This section collects the formation energy and volume per atom of 9 crystals that contain tantalum. Every value was obtained from PBEsol calculations carried out in VASP.

```
crystal      structure  formation energy (eV/atom)  volume per atom (Å³)
ScHf2TaO8          I-4                       −3.43                 10.74
TaNbN2            Pmm2                       −1.37                 10.65
ZrTaC2            C2/m                       −0.84                 11.77
TaVWP3              Cm                       −0.80                 14.30
HfTa3C2           C2/m                       −0.64                 14.08
Ti2TaAl3Co6       Pmm2                       −0.37                 12.37
Ta2NbCo12W      I4/mmm                       −0.22                 11.43
ZrTa2Au           Ama2                       −0.17                 18.23
TaAl12            Im-3                       −0.06                 16.97
```

Of the crystals listed, TaAl12 has the highest formation energy (−0.06 eV/atom), while the lowest formation energy belongs to ScHf2TaO8 (−3.43 eV/atom). In these crystals, a larger volume per atom generally goes along with a higher formation energy. The trend does not hold for every pair. For TaVWP3 the volume per atom is 14.30 Å³, larger than the 11.43 Å³ of Ta2NbCo12W, but the formation energy of TaVWP3 is −0.80 eV/atom, which is lower than the −0.22 eV/atom found for Ta2NbCo12W. For ScHf2TaO8 and TaNbN2, the volume per atom takes almost the same value (10.74 Å³ and 10.65 Å³), whereas the formation energy clearly does not (−3.43 eV/atom and −1.37 eV/atom).